For 12 crystals of space group P4/mmm that contain nitrogen, the density of states near the Fermi level and Fermi velocity were calculated with PBE using FLEUR. The results are given in the table below. Structural relaxation had been carried out beforehand with PBEsol, and those structures were used without change. Unlike the other columns, the mean atomic mass was derived from the chemical formula rather than from the calculations. Not all of the crystals considered here are known to be accessible in practice, since some exist only on paper, and calculations of this kind do not settle the question.

| crystal | DOS within 0.2 eV of the Fermi level (states/eV per atom) | mean atomic mass (u) | mean Fermi velocity (×10⁵ m/s) |
|---|---|---|---|
| Ti2CN | 0.310 | 30 | 6.07 |
| ZrSiCN | 0.164 | 36 | 10.74 |
| TiMoN2 | 0.571 | 43 | 5.45 |
| VMoN2 | 0.797 | 44 | 3.86 |
| ZrGeN2 | 0.387 | 48 | 6.94 |
| ZrNbCN | 0.361 | 53 | 7.84 |
| ZrMoCN | 0.465 | 53 | 5.92 |
| ZrHfCN | 0.231 | 74 | 8.60 |
| HfNbCN | 0.352 | 74 | 7.96 |
| TaNbCN | 0.406 | 75 | 8.54 |
| TaNbN2 | 0.395 | 75 | 8.72 |
| ZrWN2 | 0.504 | 76 | 6.21 |

Of the crystals in the table, VMoN2 had the highest density of states near the Fermi level (0.797 states/eV per atom) and ZrSiCN the lowest density of states near the Fermi level (0.164 states/eV per atom). On the whole, the density of states near the Fermi level and the Fermi velocity moved in opposite directions: crystals whose density of states near the Fermi level was higher mostly had a lower Fermi velocity. For TaNbCN and Ti2CN, the relation was reversed: TaNbCN had the higher density of states near the Fermi level (0.406 states/eV per atom, compared with 0.310 states/eV per atom), yet its Fermi velocity (8.54 ×10⁵ m/s) was higher than that of Ti2CN (6.07 ×10⁵ m/s). The mean density of states near the Fermi level was 0.611 states/eV per atom among the 3 crystals that contain molybdenum and 0.346 states/eV per atom among those that did not.